## Shortest interatomic distance, volume per atom and c/a ratio calculated for crystals of space group P-3m1

For this part of the report, 6 crystals of space group P-3m1 were calculated with r2SCAN in the unnamed code, and their shortest interatomic distance, volume per atom and c/a ratio are given in the table.

| crystal | shortest distance (Å) | volume per atom (Å³) | c/a |
|---|---|---|---|
| RbScS2O8 | 1.446 | 15.94 | 1.52 |
| Ga2S3 | 2.334 | 19.99 | 2.61 |
| Fe2Si | 2.352 | 10.62 | 1.24 |
| La2O3 | 2.366 | 16.43 | 1.56 |
| Mg3Sb2 | 2.820 | 26.18 | 1.59 |
| Ge2Sb2Te5 | 2.981 | 30.87 | 4.13 |

When the crystals were compared, those with a larger c/a ratio mostly also had a larger volume per atom. The trend was broken by Ga2S3 and Mg3Sb2: although the c/a ratio of Ga2S3 (2.61) was larger than that of Mg3Sb2 (1.59), its volume per atom (19.99 Å³) was smaller than that of Mg3Sb2 (26.18 Å³).